## Point defects in crystals that contain antimony compared by distance to the site's neighbours, substitution energy and change in volume per atom

For 11 point defects in crystals that contain antimony, the distance to the site's neighbours, substitution energy and change in volume per atom were calculated in the unnamed code at the r2SCAN+rVV10 level and are listed below.

| crystal | crystal structure | defect | mean distance to neighbours (Å) | substitution energy (eV) | change in volume (%) |
|---|---|---|---|---|---|
| Bi4Sb2Te9 | C2/m | Sc-doped, cell of 30 atoms | 2.9702 | -3.2 | -0.51 |
| BiSb5Te6Se3 | Cm | Si-doped, cell of 30 atoms | 2.7736 | 1.0 | -1.91 |
| Ge3Sb2Se6 | R3m | Sn-doped, cell of 33 atoms | 2.9247 | -0.8 | -0.20 |
| GaInSb2 | P3m1 | Cd-doped, cell of 36 atoms | 2.7594 | 0.5 | -0.72 |
| GaSb | zinc blende | C-doped, cell of 32 atoms | 2.3178 | 4.2 | -2.57 |
| GeSb2Te4 | R3m | I-doped, cell of 28 atoms | 3.1936 | 0.2 | 1.19 |
| Sb2Te3 | R-3m | Ni-doped, cell of 35 atoms | 2.7873 | 0.6 | -2.60 |
| ScGaInSb3 | I4mm | Hg-doped, cell of 30 atoms | 2.9941 | 0.6 | -0.46 |
| GeSb2Te3S | R3m | Ga-doped, cell of 28 atoms | 2.7620 | -0.2 | -0.84 |
| Ga7Sb3As4 | R3 | N-doped, cell of 28 atoms | 2.0396 | 1.1 | -4.54 |
| PbSbS2Br | C2/m | P-doped, cell of 30 atoms | 2.7356 | 1.9 | -0.50 |

As a general tendency, a larger distance to the site's neighbours goes with a larger change in volume per atom in this table. Against the tendency, Ni-doped Sb2Te3 shows a larger distance to the site's neighbours than P-doped PbSbS2Br (2.7873 Å vs. 2.7356 Å), while its change in volume per atom is smaller (-2.60 % vs. -0.50 %). The 4 crystals that contain gallium have a mean distance to the site's neighbours of 2.5277 Å. The others average 2.8781 Å.